The table below gives the ionisation energy, electron affinity and band gap of 15 sheets that contain chlorine, which I calculated with r2SCAN in VASP. Before these calculations, I relaxed all structures with PBEsol.

```
crystal     ionisation energy (eV)  electron affinity (eV)  band gap (eV)
AlClO                          8.3                   1.421            6.8
CaMg2Cl6                       8.6                   2.355            6.3
Zr3Cl4F2                       4.2                   2.845            1.3
Bi2PICl2                       5.2                   3.727            1.5
Sb2PICl2                       5.2                   3.967            1.2
BiSbCl6                        7.3                   4.143            3.2
HgGeCl6                        7.8                   4.871            2.9
CdGeCl6                        8.1                   4.905            3.1
CdGeBr2Cl4                     7.7                   5.054            2.6
CdGeBr4Cl2                     7.4                   5.201            2.2
TiCrCl6                        5.6                   5.239            0.4
NiCl2O8                        8.7                   5.628            3.1
VCrCl6                         6.6                   5.747            0.0
CuCl2                          7.0                   6.202            0.8
FeClO                          6.9                   6.446            0.4
```

I see a general tendency for band gap and ionisation energy to increase together. Zr3Cl4F2 and VCrCl6 go against this: Zr3Cl4F2 has the larger band gap of the two (1.3 eV against 0.0 eV), yet its ionisation energy is lower (4.2 eV against 6.6 eV).